Each row holds one of 11 films that contain sulfur, with its ionisation energy, band gap and electron affinity as calculated by HSE06@PBE in GPAW 26.7.0. The calculations start from structures already relaxed with PBEsol.

| crystal | crystal structure | film | ionisation energy (eV) | band gap (eV) | electron affinity (eV) |
|---|---|---|---|---|---|
| MgS(001) | rock salt | 15.5 Å | 6.1 | 3.890 | 2.243 |
| Mg3Te2S(11-20) | P3m1 | 4.4 Å | 6.3 | 3.438 | 2.830 |
| Mg3TeSeS(11-20) | P3m1 | 8.5 Å | 6.2 | 3.123 | 3.099 |
| ZnCdSeS(11-20) | P3m1 | 6.0 Å | 6.5 | 2.995 | 3.552 |
| AlGa2InS6(010) | Cm | 3.7 Å | 6.4 | 2.465 | 3.922 |
| LiYS2(11-20) | R-3m | 5.8 Å | 5.1 | 2.438 | 2.629 |
| Cd2PbS3(100) | Imm2 | 6.3 Å | 5.6 | 2.288 | 3.287 |
| NaLiS2(010) | C2/m | 11.4 Å | 5.4 | 2.207 | 3.231 |
| AgBi2S3Br(010) | P2_1/m | 10.0 Å | 6.0 | 2.044 | 3.934 |
| SnS2(110) | I-42d | 6.1 Å | 7.1 | 1.994 | 5.141 |
| GaInTeS(100) | Pmn2_1 | 8.2 Å | 5.7 | 0.903 | 4.829 |

Crystals with a larger electron affinity mostly have a smaller band gap. Compare AlGa2InS6(010) with NaLiS2(010): AlGa2InS6(010) has a larger electron affinity (3.922 eV against 3.231 eV), and still its band gap is larger (2.465 eV against 2.207 eV). A further exception involves Mg3TeSeS(11-20) and LiYS2(11-20). Mg3TeSeS(11-20) has the larger electron affinity (3.099 eV against 2.629 eV), but its band gap is larger (3.123 eV against 2.438 eV). GaInTeS(100) shows the smallest band gap (0.903 eV), while MgS(001) shows the largest (3.890 eV). Averaged over the 3 crystals that contain magnesium, the band gap comes to 3.484 eV. The other crystals give a mean of 2.167 eV.